## Table of volume per atom and density for crystals of space group P-3m1 that contain carbon

What follows is a table of volume per atom and density for 6 crystals of space group P-3m1 that contain carbon, computed with vdW-DF-cx in SIESTA. The mean atomic mass column did not need any calculation, since it comes straight from the chemical formula.

```
crystal,volume per atom (Å³),mean atomic mass (u),density (g/cm³)
HfTa2SiC2,13.4,99,12.2
ZrTaC2,11.9,74,10.3
Zr3CN2,12.3,52,7.1
ZrNbC2,11.9,52,7.2
ZrTiC2,11.5,41,5.9
K2PdC2,23.9,42,2.9
```

On the whole, the density goes up with the mean atomic mass: where the mean atomic mass is higher, the density is mostly higher too. An example that does not fit is K2PdC2, whose mean atomic mass of 42 u is higher than the 41 u of ZrTiC2, while its density, at 2.9 g/cm³, is lower than the 5.9 g/cm³ of ZrTiC2. K2PdC2 is less dense than ZrTiC2 even with its heavier atoms. The whole explanation is volume: K2PdC2 has 23.9 Å³ per atom, ZrTiC2 has 11.5 Å³. Density being mean atomic mass over volume per atom, the larger volume decides it. Of the crystals in the table, HfTa2SiC2 has the highest density (12.2 g/cm³) and K2PdC2 the lowest density (2.9 g/cm³).